# Density, volume per atom and band gap of crystals that contain sulfur

For each of 13 crystals that contain sulfur, the table shows the density, volume per atom and band gap. These figures were computed with r2SCAN+D3(BJ), using the unnamed code.

```
crystal       structure  density (g/cm³)  volume per atom (Å³)  band gap (eV)
Pt2Te2SeS          P3m1              9.7                 21.67            0.0
W3MoTe4S4            Pm              7.9                 22.45            0.0
ZrHf3Te4Se3S         Cm              6.9                 28.05            0.0
PtMoSeS3             Pm              6.8                 19.01            0.0
Mo2TeSe2S          P3m1              6.7                 20.90            0.0
BiSBr              Pnma              6.5                 27.49            2.3
TaMoS4            P-6m2              6.0                 18.67            0.0
Hg3Bi2S2Cl8        C2/m              5.7                 26.66            3.4
Zr3Te2Se2S2          C2              5.1                 27.18            0.4
InSbS              C2/m              5.0                 29.56            1.2
Ga2Se2S3           C2/m              4.1                 22.74            1.4
Mg6Se5S              R3              3.1                 25.23            3.5
CS2                Pbcn              1.6                 26.35            3.1
```

Pt2Te2SeS has the highest density in the table, 9.7 g/cm³. The lowest density belongs to CS2, at 1.6 g/cm³. The density mostly runs against the band gap. A larger band gap usually comes with a lower density. Not every crystal fits. BiSBr has the larger band gap (2.3 eV, against 0.4 eV for Zr3Te2Se2S2) but the higher density (6.5 g/cm³, against 5.1 g/cm³). Hg3Bi2S2Cl8 and Ga2Se2S3 form a further exception. For Hg3Bi2S2Cl8 the band gap is 3.4 eV and for Ga2Se2S3 it is 1.4 eV, so Hg3Bi2S2Cl8 has the larger band gap. Even so, the density of Hg3Bi2S2Cl8, 5.7 g/cm³, is higher than that of Ga2Se2S3, 4.1 g/cm³. Crystals that contain tellurium, 5 in all, average 7.3 g/cm³ in density, against 4.8 g/cm³ for the rest.